Here we present volume per atom and density for 7 crystals of space group Pmm2, all calculated with PBE in SIESTA.

| crystal | volume per atom (Å³) | density (g/cm³) |
|---|---|---|
| AuSn2AsO6 | 14.028 | 7.17 |
| TiTaNb2Si4 | 15.773 | 6.93 |
| Ti3NbSi2Ge2 | 16.037 | 5.67 |
| Nb4C3N | 11.505 | 7.61 |
| Sc2Zn4CoPb4 | 21.050 | 8.89 |
| ZnHgSeS | 25.363 | 6.17 |
| Zr3Ag3Hg2 | 20.398 | 10.16 |

The volume per atom is largest for ZnHgSeS (25.363 Å³) and smallest for Nb4C3N (11.505 Å³). In this table, the volume per atom and the density show no clear relation. In g/cm³, the density equals 1.6605 times the mean atomic mass (in u) divided by the volume per atom (in Å³). The mean volume per atom comes to 14.438 Å³ across the 3 crystals that contain niobium, and to 20.210 Å³ across the others. PBE usually gives volumes slightly larger than measured, and so densities slightly too low.